## Shear modulus, Poisson's ratio and Debye temperature for crystals of space group Fm-3m

The table below lists the shear modulus, Poisson's ratio and Debye temperature of 7 crystals of space group Fm-3m, calculated with PBEsol in the unnamed code.

```
crystal     shear modulus (GPa)  Poisson's ratio  elastic Debye temperature (K)
Ba2TiSnO6                 103.6             0.24                          547.3
WMo3                      131.1             0.30                          429.5
Ba2CeRuO6                  63.4             0.32                          411.7
W3Mo                      149.1             0.29                          391.2
Ba2ZrTiS6                  40.3             0.28                          354.3
Ta3Nb                      62.7             0.36                          263.6
Ba2ZrTiSe6                 29.7             0.31                          257.7
```

- The shear modulus ranges from 29.7 GPa for Ba2ZrTiSe6 to 149.1 GPa for W3Mo.
- There is a general tendency for the Debye temperature to be higher in crystals whose shear modulus is higher, with some departures.
- This does not hold for W3Mo and Ba2TiSnO6. Although the shear modulus of W3Mo is higher (149.1 GPa compared with 103.6 GPa), its Debye temperature is lower (391.2 K compared with 547.3 K).
- Although the shear modulus is almost identical for Ba2CeRuO6 (63.4 GPa) and Ta3Nb (62.7 GPa), the Debye temperature differs markedly: 411.7 K against 263.6 K.